A table of maximum gap near the Fermi level, distance to the site's neighbours and change in volume per atom for point defects in crystals that contain germanium

Using CP2K with PBE, we calculated the maximum gap near the Fermi level, distance to the site's neighbours and change in volume per atom of 7 point defects in crystals that contain germanium. The results are tabulated here.

```
crystal      crystal structure                                                             defect  max. gap near the Fermi level (eV)  mean distance to neighbours (Å)  change in volume (%)
Si2Ge                       Pm                                                           6.25% Ga                                 0.4                           2.4308                 0.795
Si3Ge                     Pmm2  In-doped, +1% biaxial strain in the (100) plane, cell of 32 atoms                                 0.3                           2.5523                 1.127
ZrPtGe            half-Heusler                                         Ti-doped, cell of 24 atoms                                 1.3                           2.6156                -1.174
TiSi2GeN4O2                 P1                                                           16.7% Cl                                 2.8                           2.2969                 4.396
Si3Ge3N8                    Pm                                         Ga-doped, cell of 28 atoms                                 3.0                           1.8964                 0.920
SiGe               zinc blende                                                           6.25% Bi                                 0.3                           2.7383                 2.920
SiGeN2O                   P2_1                                                              25% S                                 1.4                           2.3391                16.970
```

Crystals with a larger distance to the site's neighbours tend to have a smaller maximum gap near the Fermi level. Compared with Si2Ge with 6.25% Ga, Ti-doped ZrPtGe has a larger distance to the site's neighbours (2.6156 Å versus 2.4308 Å) and yet a larger maximum gap near the Fermi level (1.3 eV versus 0.4 eV).